Below are the defect formation energy, maximum atomic spin moment and maximum shift of a host atom of 9 point defects in crystals that contain boron. They come from PBEsol calculations in the unnamed code.

| crystal | crystal structure | defect | defect formation energy (eV) | max. spin moment of an atom (μB) | max. shift of a host atom (Å) |
|---|---|---|---|---|---|
| FeBO3 | R-3c | B-on-Fe antisite, cell of 40 atoms | -0.329 | 3.637 | 0.34 |
| FeCoB | Fmmm | Co-on-Fe antisite, cell of 36 atoms | 0.147 | 1.852 | 0.02 |
| Fe2MoB4 | Immm | B vacancy (5-fold site), cell of 34 atoms | 0.934 | 1.199 | 0.08 |
| FeNiB | Ima2 | B vacancy, cell of 23 atoms | 1.437 | 2.133 | 0.05 |
| CoNiB | Ima2 | O interstitial, cell of 25 atoms | 2.202 | 0.301 | 0.20 |
| Fe2B | I4/mcm | B-on-Fe antisite, cell of 24 atoms | 2.844 | 1.672 | 0.16 |
| BSb | zinc blende | Sb vacancy, cell of 31 atoms | 6.207 | 0.104 | 0.14 |
| BC2N | P222_1 | N interstitial, −0.8% biaxial strain in the (010) plane, cell of 65 atoms | 7.601 | 0.238 | 0.60 |
| SnPbB2O6 | R-3 | B vacancy, cell of 39 atoms | 9.857 | 0.161 | 0.61 |

The maximum atomic spin moment ranges from 0.104 μB for the Sb vacancy in BSb to 3.637 μB for the B-on-Fe antisite in FeBO3. Crystals with a larger maximum atomic spin moment tend to have a lower defect formation energy. The B vacancy in FeNiB and the Co-on-Fe antisite in FeCoB go against this trend. The maximum atomic spin moment of the B vacancy in FeNiB is larger (2.133 μB against 1.852 μB). Yet its defect formation energy is higher: 1.437 eV against 0.147 eV. The 5 crystals that contain iron have a mean maximum atomic spin moment of 2.099 μB. The others have a mean of 0.201 μB.

The defects are neutral, and their energies are given for exchange of atoms with the pure elements.